The table lists the effective electron mass, mean nearest-neighbour distance and band gap of 12 crystals of space group P1 that contain oxygen. All values were calculated with PBE in VASP.

| crystal | electron mass (mₑ) | mean nearest-neighbour distance (Å) | band gap (eV) |
|---|---|---|---|
| ScAlGa4In2O12 | 0.25 | 1.9368 | 1.76 |
| Li2Al2SiGe3O12 | 0.45 | 1.7645 | 3.61 |
| TaNbAl2N4O2 | 2.97 | 1.8366 | 2.84 |
| Na8TeSeO10 | 0.51 | 2.0715 | 1.47 |
| NaLi7B4O10 | 0.69 | 1.5990 | 4.48 |
| Li2In2SiGe3O12 | 0.37 | 1.7931 | 2.67 |
| AlInAg2O4 | 0.36 | 2.0235 | 0.77 |
| Cs4NaLi3Si2O8 | 0.45 | 2.0242 | 3.45 |
| RbKIn2B2P4H2O18 | 0.63 | 1.5774 | 4.05 |
| Li2Ga2SiGe3O12 | 0.37 | 1.7744 | 3.07 |
| Si2GeSn3O12 | 0.49 | 1.7538 | 2.47 |
| W2MoTeO12 | 0.76 | 1.8388 | 0.78 |

Of all crystals listed, Na8TeSeO10 has the largest mean nearest-neighbour distance (2.0715 Å). RbKIn2B2P4H2O18 has the smallest mean nearest-neighbour distance (1.5774 Å). In this table, the mean nearest-neighbour distance mostly falls as the band gap rises. A few crystals may depart from this. Cs4NaLi3Si2O8 and Si2GeSn3O12 run against this trend. Cs4NaLi3Si2O8 has the larger band gap (3.45 eV against 2.47 eV). Yet its mean nearest-neighbour distance is larger, at 2.0242 Å against 1.7538 Å. For Li2Al2SiGe3O12 1.7645 Å, Li2Ga2SiGe3O12 1.7744 Å, Li2In2SiGe3O12 1.7931 Å, the mean nearest-neighbour distance increases monotonically. The only change along the series is one element descending its group.